The mean nearest-neighbour distance, formation energy and density of crystals that contain silver

The following table holds results for 12 crystals that contain silver, namely their mean nearest-neighbour distance, formation energy and density. These were computed with LDA in GPAW 26.7.0. The mean atomic mass in the table is not a result of the calculations. It follows directly from the chemical formula.

| crystal | structure | mean atomic mass (u) | mean nearest-neighbour distance (Å) | formation energy (eV/atom) | density (g/cm³) |
|---|---|---|---|---|---|
| LiIn2AgS4 | I-4 | 59.09 | 2.41 | −0.77 | 4.40 |
| ScAgI4 | P2/m | 110.07 | 2.85 | −1.23 | 5.67 |
| YZnAgP2 | P3m1 | 64.82 | 2.51 | −0.74 | 5.94 |
| InAgAsI | R3m | 106.13 | 2.58 | −0.27 | 5.95 |
| Al4Ni2AgRh | P4/mmm | 54.51 | 2.54 | −0.58 | 7.06 |
| Ba2AgAuAs2 | P-6m2 | 121.56 | 2.87 | −0.88 | 7.76 |
| Ag2Bi2Se3S | Imm2 | 112.83 | 2.74 | −0.20 | 8.29 |
| CuAg2Sn | Heusler | 99.50 | 2.77 | 0.10 | 10.10 |
| Ag2H | CdI2 type | 72.25 | 2.09 | 0.10 | 10.31 |
| Ag3Rh | Cu3Au type | 106.63 | 2.79 | 0.23 | 11.57 |
| AgRh3 | Cu3Au type | 104.15 | 2.70 | 0.29 | 12.38 |
| AgAuPd2 | Heusler | 129.42 | 2.71 | −0.02 | 14.00 |

The two ends of the density column are AgAuPd2, whose value of 14.00 g/cm³ is the highest, and LiIn2AgS4, whose value of 4.40 g/cm³ is the lowest. In this table, a higher formation energy mostly goes along with a higher density. This does not hold for YZnAgP2 and Ba2AgAuAs2. Although YZnAgP2 has the higher formation energy of the two (−0.74 eV/atom against −0.88 eV/atom), its density is lower, at 5.94 g/cm³ against 7.76 g/cm³. Volumes calculated with LDA tend to be slightly smaller than measured ones, which makes the densities slightly too high.